## Table of volume per atom and density for crystals that contain oxygen

This entry collects volume per atom and density of 13 crystals that contain oxygen, each obtained with MACE-MPA-0+D3(BJ) in MACE.

```
crystal,structure,volume per atom (Å³),density (g/cm³)
BaHf2PbO6,P4/mmm,14.4,9.2
HfGeO4,I4_1/a,10.4,8.4
Zn3AlGa2Tl3O12,Cm,12.4,7.5
Ba2ZrPbO6,Fm-3m,15.6,7.1
Hg2TeO4,P2/c,19.9,7.1
BaLi2Ta2O7,I4/mmm,12.3,7.0
AlIn3O4,Amm2,17.0,5.3
Sr3ZrTi2O9,Cmmm,12.9,5.1
YAl2InO6,Cm,12.5,4.7
NaMnO2,P-1,11.2,4.1
HfSiO4,Ima2,25.3,3.0
Mg5ZnO6,P-4m2,14.6,2.7
Li8SiO6,P6_3cm,8.9,2.2
```

Knowing the volume per atom of a crystal here says little about its density. The mean atomic mass in u over the volume per atom in Å³ gives the density up to a factor. That factor is 1.6605 for g/cm³. The density of BaHf2PbO6, 9.2 g/cm³, is the highest density listed, while that of Li8SiO6, 2.2 g/cm³, is the lowest density. For the 3 crystals that contain barium, the mean density comes to 7.8 g/cm³, while the other crystals give 5.0 g/cm³.

These results do not tell whether each crystal can be prepared, and some of the structures exist only on paper.